The table lists maximum shift of a host atom and defect formation energy for 9 oxygen interstitials in crystals that contain sulfur. I calculated every value with r2SCAN, running VASP.

```json
[
  {"crystal": "NaLi3S2", "crystal structure": "Fd-3m", "defect": "O interstitial, cell of 25 atoms", "max. shift of a host atom (Å)": 0.48, "defect formation energy (eV)": 0.6},
  {"crystal": "Zn3CdSeS3", "crystal structure": "P3m1", "defect": "O interstitial, cell of 33 atoms", "max. shift of a host atom (Å)": 0.55, "defect formation energy (eV)": -0.1},
  {"crystal": "ZrSO", "crystal structure": "P4/nmm", "defect": "O interstitial, cell of 25 atoms", "max. shift of a host atom (Å)": 0.49, "defect formation energy (eV)": -0.2},
  {"crystal": "ZnHgS2", "crystal structure": "R3m", "defect": "O interstitial, cell of 29 atoms", "max. shift of a host atom (Å)": 0.59, "defect formation energy (eV)": -0.3},
  {"crystal": "Mg2SeS", "crystal structure": "R3m", "defect": "O interstitial, cell of 33 atoms", "max. shift of a host atom (Å)": 0.72, "defect formation energy (eV)": -0.7},
  {"crystal": "KInS2", "crystal structure": "R-3m", "defect": "O interstitial, cell of 29 atoms", "max. shift of a host atom (Å)": 0.24, "defect formation energy (eV)": -0.9},
  {"crystal": "Be4CdSe2S3", "crystal structure": "R3m", "defect": "O interstitial, cell of 31 atoms", "max. shift of a host atom (Å)": 0.38, "defect formation energy (eV)": -1.0},
  {"crystal": "GaCuS2", "crystal structure": "R-3m", "defect": "O interstitial, cell of 29 atoms", "max. shift of a host atom (Å)": 0.78, "defect formation energy (eV)": -1.0},
  {"crystal": "TaSnS2", "crystal structure": "P6_3/mmc", "defect": "O interstitial, cell of 33 atoms", "max. shift of a host atom (Å)": 0.37, "defect formation energy (eV)": -2.1}
]
```

Between the maximum shift of a host atom and the defect formation energy there is no clear connection in these results. Looking at defect formation energy, the O interstitial in NaLi3S2 comes out highest at 0.6 eV and the O interstitial in TaSnS2 lowest at −2.1 eV.

The defects are neutral, and their energies are for atoms exchanged with the pure elements.